Below are maximum zone-centre phonon frequency without LO shift and estimated Vickers hardness of 7 crystals of space group P-43m that contain phosphorus. All values were calculated in UPET 0.3.1 with PET-MAD-S 1.6.

<table>
<tr><th>crystal</th><th>max. phonon at Γ, no LO shift (cm⁻¹)</th><th>estimated Vickers hardness (GPa)</th></tr>
<tr><td>In4PN3</td><td>498</td><td>6.5</td></tr>
<tr><td>Al4AsP3</td><td>421</td><td>6.8</td></tr>
<tr><td>Al4P3N</td><td>521</td><td>9.4</td></tr>
<tr><td>InB3P4</td><td>668</td><td>11.5</td></tr>
<tr><td>Al4PN3</td><td>607</td><td>15.3</td></tr>
<tr><td>GaB3P4</td><td>721</td><td>16.9</td></tr>
<tr><td>B4PN3</td><td>1163</td><td>39.1</td></tr>
</table>

The highest maximum zone-centre phonon frequency without LO shift belongs to B4PN3, at 1163 cm⁻¹. The lowest maximum zone-centre phonon frequency without LO shift belongs to Al4AsP3, at 421 cm⁻¹. Where the maximum zone-centre phonon frequency without LO shift is higher, the estimated Vickers hardness is mostly higher as well. Compared with Al4AsP3, In4PN3 has the higher maximum zone-centre phonon frequency without LO shift (498 cm⁻¹ against 421 cm⁻¹), yet its estimated Vickers hardness of 6.5 GPa is lower than the 6.8 GPa of Al4AsP3. The 3 crystals that contain boron have a mean maximum zone-centre phonon frequency without LO shift of 851 cm⁻¹, the others one of 512 cm⁻¹.